Calculated with WC in SIESTA 5.4.2, the minimum direct gap and ionisation energy of 6 films with (11-20) faces that contain sulfur are collected in the table below.

```
crystal,crystal structure,film,minimum direct gap (eV),ionisation energy (eV)
SnPbSeS(11-20),R3m,6.3 Å,0.716,4.253
Ge4SnTe4S(11-20),R3m,6.3 Å,0.631,4.781
Mg2Zn2SeS3(11-20),P3m1,3.9 Å,3.099,6.133
CdZnS2(11-20),R3m,4.0 Å,2.690,6.019
Zn2TeS(11-20),R3m,4.0 Å,2.927,5.819
SnPbTeS(11-20),R3m,4.3 Å,1.409,4.658
```

Where ionisation energy is higher, minimum direct gap is usually larger too. Against the tendency, Ge4SnTe4S(11-20) shows a higher ionisation energy than SnPbSeS(11-20) (4.781 eV vs. 4.253 eV), while its minimum direct gap is smaller (0.631 eV vs. 0.716 eV). At the top of the minimum direct gap range sits Mg2Zn2SeS3(11-20) with 3.099 eV. At the bottom is Ge4SnTe4S(11-20) with 0.631 eV.